For this exercise, the minimum direct gaps of 14 crystals of two elements were calculated with PBEsol, using GPAW 26.7.0, and collected in the table below. The calculations started from structures that had been relaxed with PBE. We obtained the mean atomic mass from the formula of each crystal, not from the calculations.

| crystal | structure | mean atomic mass (u) | minimum direct gap (eV) |
|---|---|---|---|
| RuSi | P2_13 | 64.58 | 0.307 |
| SnO2 | I4_1/amd | 50.24 | 1.330 |
| In2O3 | Ia-3 | 55.53 | 0.888 |
| CdF2 | fluorite | 50.14 | 3.255 |
| SiSn | zinc blende | 73.40 | 0.359 |
| SiC | zinc blende | 20.05 | 4.433 |
| BeBr2 | P3_121 | 56.27 | 4.840 |
| Au2O3 | Fdd2 | 88.39 | 1.067 |
| TiO2 | Pnma | 26.62 | 3.016 |
| GeTe | R3m | 100.11 | 0.737 |
| TeO2 | P2_12_12_1 | 53.20 | 2.900 |
| SnO2 | P3_121 | 50.24 | 1.871 |
| HgSb4 | P2_1/c | 137.53 | 0.717 |
| NaC | I4_1/acd | 17.50 | 3.490 |

Crystals with a higher mean atomic mass mostly had a smaller minimum direct gap, though the tendency was not strict. This did not hold for BeBr2 and TiO2. Although the mean atomic mass was higher for BeBr2 (56.27 u) than for TiO2 (26.62 u), the minimum direct gap of BeBr2 (4.840 eV) was larger than that of TiO2 (3.016 eV). We also recorded an exception for GeTe against RuSi. With mean atomic mass values of 100.11 u and 64.58 u, GeTe was the one with the higher mean atomic mass, but its minimum direct gap (0.737 eV) was larger than that of RuSi (0.307 eV). At one end of the range stood BeBr2, with a minimum direct gap of 4.840 eV, the largest minimum direct gap in the table. At the other end stood RuSi, with 0.307 eV. Although their mean atomic masses were close (50.24 u for SnO2 (I4_1/amd), 50.14 u for CdF2), the minimum direct gaps differed clearly: 1.330 eV against 3.255 eV.